## Mean nearest-neighbour distance, formation energy and density for a set of crystals that contain niobium

For 14 crystals that contain niobium, the table gives the mean nearest-neighbour distance, formation energy and density. The calculations used r2SCAN as implemented in VASP.

```json
[
  {"crystal": "NbAlPb2O6 (Pmm2)", "mean nearest-neighbour distance (Å)": 2.0318, "formation energy (eV/atom)": -2.399, "density (g/cm³)": 8.5},
  {"crystal": "Nb4AsP3 (Cm)", "mean nearest-neighbour distance (Å)": 2.5478, "formation energy (eV/atom)": -1.023, "density (g/cm³)": 6.9},
  {"crystal": "NbVCN (P3m1)", "mean nearest-neighbour distance (Å)": 2.1163, "formation energy (eV/atom)": -0.875, "density (g/cm³)": 7.2},
  {"crystal": "NbMoS4 (Cmmm)", "mean nearest-neighbour distance (Å)": 2.4025, "formation energy (eV/atom)": -0.811, "density (g/cm³)": 4.5},
  {"crystal": "Nb3MoN4 (Pm-3m)", "mean nearest-neighbour distance (Å)": 2.2108, "formation energy (eV/atom)": -0.785, "density (g/cm³)": 8.3},
  {"crystal": "Ta3Nb3B4C2 (P-3m1)", "mean nearest-neighbour distance (Å)": 2.2728, "formation energy (eV/atom)": -0.686, "density (g/cm³)": 10.4},
  {"crystal": "TaNbP2 (P4/mmm)", "mean nearest-neighbour distance (Å)": 2.5245, "formation energy (eV/atom)": -0.589, "density (g/cm³)": 8.6},
  {"crystal": "Nb4AlRuC2 (P-3m1)", "mean nearest-neighbour distance (Å)": 2.3369, "formation energy (eV/atom)": -0.535, "density (g/cm³)": 7.7},
  {"crystal": "Nb5MoB3C3 (P3m1)", "mean nearest-neighbour distance (Å)": 2.2078, "formation energy (eV/atom)": -0.503, "density (g/cm³)": 7.5},
  {"crystal": "Ta3Nb3GaPt (R3)", "mean nearest-neighbour distance (Å)": 2.6403, "formation energy (eV/atom)": -0.324, "density (g/cm³)": 13.1},
  {"crystal": "NbCo2Pt (P4/mmm)", "mean nearest-neighbour distance (Å)": 2.6316, "formation energy (eV/atom)": -0.309, "density (g/cm³)": 12.8},
  {"crystal": "NbW4MoSi8Ge4 (Amm2)", "mean nearest-neighbour distance (Å)": 2.6244, "formation energy (eV/atom)": -0.202, "density (g/cm³)": 9.4},
  {"crystal": "Nb6SnPb (Pm-3)", "mean nearest-neighbour distance (Å)": 2.7016, "formation energy (eV/atom)": -0.100, "density (g/cm³)": 9.7},
  {"crystal": "NbW2Mo (P2/m)", "mean nearest-neighbour distance (Å)": 2.7536, "formation energy (eV/atom)": -0.065, "density (g/cm³)": 14.2}
]
```

The density and the formation energy tend to rise together. Compare NbAlPb2O6 and NbMoS4. The density is 8.5 g/cm³ for NbAlPb2O6 and 4.5 g/cm³ for NbMoS4. The formation energy of NbAlPb2O6, -2.399 eV/atom, is nevertheless lower than that of NbMoS4, -0.811 eV/atom. NbAlPb2O6 and TaNbP2 have nearly the same density, 8.5 g/cm³ and 8.6 g/cm³. Their formation energies differ clearly, -2.399 eV/atom against -0.589 eV/atom.